Calculated elastic constant C11 and elastic constant C44 of crystals that contain silicon

The table lists the elastic constant C11 and elastic constant C44 of 19 crystals that contain silicon, calculated with MACE-MPA-0 in MACE. The mean atomic mass is taken from the formulas. It is not an output of the calculations.

```
crystal,structure,C11 (GPa),mean atomic mass (u),C44 (GPa)
SiSnSb2,P4/mmm,69.06,98,12.0
BaAlCdSi2,P3m1,73.44,67,19.7
HgSiSbN,P3m1,85.52,91,3.7
GdYSi4,I-4m2,109.43,60,40.4
SrSi2,CdI2 type,118.46,48,48.4
Si7Ge,P-43m,124.45,34,63.7
ZrSi5Ge2C4,R3,184.47,35,47.1
CoNiSi2P2,R3m,192.67,39,21.6
ZrNiPtSi2,I-4m2,235.97,80,82.9
Ni2Pt2SiGe,P-6m2,257.21,101,31.0
Ti3AlSi,Pm-3m,261.70,40,20.9
Ta2NbSiC2,P-3m1,298.33,84,51.8
TaSiSb,P4/nmm,303.17,110,112.0
TaCo6SiGe,P-6,317.59,71,50.5
FeCoRuSi,F-43m,335.65,61,125.0
VSi3C4,P3m1,363.47,23,77.9
YTaSi2O8,I-4,378.31,38,65.9
Si3N4,P31c,405.34,20,124.3
WSiGe,P4mm,408.67,95,148.5
```

In most cases, the higher the elastic constant C44, the higher the elastic constant C11. Exceptions exist. One is SrSi2, whose elastic constant C44 of 48.4 GPa is higher than the 20.9 GPa of Ti3AlSi, while its elastic constant C11 of 118.46 GPa is lower than the 261.70 GPa of Ti3AlSi. SiSnSb2 sits at the bottom of the elastic constant C11 range with 69.06 GPa, and WSiGe at the top with 408.67 GPa. The mean elastic constant C11 is 324.35 GPa among the 4 crystals that contain tantalum and 215.03 GPa among the rest.